## Calculated minimum direct gaps for crystals that contain tin

Calculations with HSE06 in VASP provide the minimum direct gaps of 14 crystals that contain tin, which are given in the table below. The crystal structures had been relaxed with PBEsol before these calculations. The column with the mean atomic mass requires no calculation, since it is determined by the formula alone.

| crystal | minimum direct gap (eV) | mean atomic mass (u) |
|---|---|---|
| Si2GeSnO8 (Imm2) | 4.5 | 31.29 |
| Ca2TiSnO6 (Pmm2) | 5.0 | 34.27 |
| Si2Ge3SnN8 (Pm) | 3.7 | 36.06 |
| Zn2GeSnO6 (R3) | 3.2 | 41.81 |
| Ge2SnN4 (R3m) | 2.3 | 45.71 |
| Sr2TiSnS6 (P-3m1) | 1.1 | 53.42 |
| Sr2HfSnO6 (I4/m) | 6.0 | 56.84 |
| Cu2SnS3 (Cc) | 0.6 | 57.00 |
| MgAg2SnS4 (I-4) | 1.8 | 60.87 |
| Si2Ge3Sn (Imm2) | 1.2 | 65.46 |
| Cu4Hg2GeSnS8 (Amm2) | 0.9 | 68.95 |
| ZnSnAs2 (I-42d) | 0.7 | 83.48 |
| ZrPdSn (half-Heusler) | 1.5 | 105.45 |
| GeSnTe2 (C2/m) | 0.3 | 111.63 |

On the whole, the crystals with the higher mean atomic mass are those with the smaller minimum direct gap. ZrPdSn and Cu2SnS3 form an exception: with mean atomic mass values of 105.45 u and 57.00 u, the minimum direct gap of ZrPdSn (1.5 eV) is larger than that of Cu2SnS3 (0.6 eV).